**Volume per atom, maximum zone-centre phonon frequency without LO shift, density and minimum optical phonon frequency for a set of crystals that contain barium**

The table lists the volume per atom, maximum zone-centre phonon frequency without LO shift, density and minimum optical phonon frequency of 7 crystals that contain barium, calculated with WC in GPAW.

<table>
<tr><th>crystal</th><th>volume per atom (Å³)</th><th>max. phonon at Γ, no LO shift (cm⁻¹)</th><th>density (g/cm³)</th><th>min. optical phonon at Γ (cm⁻¹)</th></tr>
<tr><td>BaGe2PbO6 (Fm-3m)</td><td>11.725</td><td>712</td><td>8.30</td><td>39</td></tr>
<tr><td>BaSnO3 (cubic perovskite)</td><td>14.020</td><td>608</td><td>7.20</td><td>127</td></tr>
<tr><td>BaGaGeH (P3m1)</td><td>20.732</td><td>1141</td><td>5.62</td><td>104</td></tr>
<tr><td>BaIF (P4/nmm)</td><td>27.988</td><td>245</td><td>5.60</td><td>66</td></tr>
<tr><td>BaBrF (P4/nmm)</td><td>24.673</td><td>263</td><td>5.30</td><td>74</td></tr>
<tr><td>BaAlGe (P-6m2)</td><td>27.722</td><td>341</td><td>4.73</td><td>54</td></tr>
<tr><td>BaSi2 (P4_332)</td><td>24.913</td><td>363</td><td>4.30</td><td>56</td></tr>
</table>

The highest density in the table belongs to BaGe2PbO6 (8.30 g/cm³), the lowest density to BaSi2 (4.30 g/cm³). Density and volume per atom are negatively correlated in this set: crystals whose density is higher mostly have a smaller volume per atom. One exception concerns BaIF and BaSi2. The density is higher for BaIF (5.60 g/cm³) than for BaSi2 (4.30 g/cm³), whereas the volume per atom is larger for BaIF (27.988 Å³) than for BaSi2 (24.913 Å³). The higher density of BaIF compared with BaSi2, despite its larger volume per atom, follows from its mean atomic mass of 94 u, against 64 u. Density being mean atomic mass over volume per atom, no other factor is involved. A similar density does not imply a similar volume per atom: BaGaGeH and BaIF agree closely in density (5.62 g/cm³ and 5.60 g/cm³), yet their volumes per atom are 20.732 Å³ and 27.988 Å³.